### Crystals of space group R3m that contain carbon: lattice parameter a and density

This entry records lattice parameter a and density for 12 crystals of space group R3m that contain carbon. None of the values are measured: each comes from a WC calculation in SIESTA 5.4.2.

```
crystal  a (Å)  density (g/cm³)
SiC      3.095             3.17
HfTiCN   3.136             9.64
Si3C     3.336             2.76
ZrHfSeC  3.449             9.30
TaSiGeC  3.452             7.34
HgSnCO   3.568             8.76
ZrSiGeC  3.703             4.58
SnGeSiC  3.755             5.12
CuCSN    3.783             2.97
SiGePbC  3.854             6.58
ZnSnTeC  3.855             6.16
SiPb2C   4.074             7.66
```

Of the crystals listed, SiPb2C has the largest lattice parameter a, at 4.074 Å, whilst SiC has the smallest, at 3.095 Å. Sorting by lattice parameter a does not bring the density into any recognisable order here.